### Table of effective hole mass and mean nearest-neighbour distance for crystals that contain tellurium

For 13 crystals that contain tellurium, the table gives the effective hole mass and mean nearest-neighbour distance. The values come from calculations with r2SCAN, carried out in VASP 6.6.1.

```
crystal        structure  hole mass (mₑ)  mean nearest-neighbour distance (Å)
Al2GaIn5Te8           C2           0.289                                 2.77
Cd4HgTe4Se            P1           0.162                                 2.76
Pb2TeSe           P4/mmm           0.111                                 3.18
Mg2ZnCdHg2Te6       Pmm2           0.229                                 2.78
In4TeS3             C2/m           0.611                                 2.58
SnTe2O6             Pa-3           7.712                                 1.89
CsAu3Te2           P-3m1           0.944                                 2.84
SrSn3Te4           Pm-3m           0.050                                 3.23
LiBiTeO6            Imma           3.162                                 2.01
BiTeF             P6_3mc           0.514                                 2.70
CdAg2SiTe4         I-42m           0.201                                 2.64
MgZnHgTe3           Imm2           0.243                                 2.74
RbYTeO              Pmm2           0.415                                 2.56
```

As a rule, a larger mean nearest-neighbour distance goes with a smaller effective hole mass, though the rule need not hold for every pair. Compare CsAu3Te2 with CdAg2SiTe4. The mean nearest-neighbour distance is 2.84 Å for CsAu3Te2 and 2.64 Å for CdAg2SiTe4. The effective hole mass, however, is 0.944 mₑ for CsAu3Te2 and 0.201 mₑ for CdAg2SiTe4, so it is larger for CsAu3Te2. Averaged over the 3 crystals that contain oxygen, the effective hole mass is 3.763 mₑ. For the remaining crystals the mean is 0.335 mₑ.